## Calculated Debye temperature, shear modulus and minimum optical phonon frequency of crystals of space group Cm

For 8 crystals of space group Cm, the Debye temperature, shear modulus and minimum optical phonon frequency listed here come from calculations with MACE-MPA-0, carried out in MACE.

| crystal | elastic Debye temperature (K) | shear modulus (GPa) | min. optical phonon at Γ (cm⁻¹) |
|---|---|---|---|
| GaIn5As3P3 | 256 | 26 | 47.6 |
| Zr2Sn2SeS7 | 257 | 21 | 48.2 |
| Y2HfTiO7 | 360 | 36 | 93.4 |
| Al4In2As3N3 | 351 | 35 | 65.9 |
| Si5GePb2 | 199 | 16 | 43.3 |
| YAl4Ga3N8 | 594 | 75 | 69.6 |
| Al4B2As5P | 369 | 34 | 76.3 |
| GaIn5As3N3 | 240 | 24 | 35.8 |

There is a general trend linking the two properties. Crystals whose minimum optical phonon frequency is higher mostly have a Debye temperature that is higher too. The trend does not always hold. Y2HfTiO7 has a higher minimum optical phonon frequency than YAl4Ga3N8 (93.4 cm⁻¹ against 69.6 cm⁻¹), yet its Debye temperature is lower: 360 K compared with 594 K. A mean minimum optical phonon frequency of 70.6 cm⁻¹ for the 3 crystals that contain aluminium stands against 53.7 cm⁻¹ for all the others.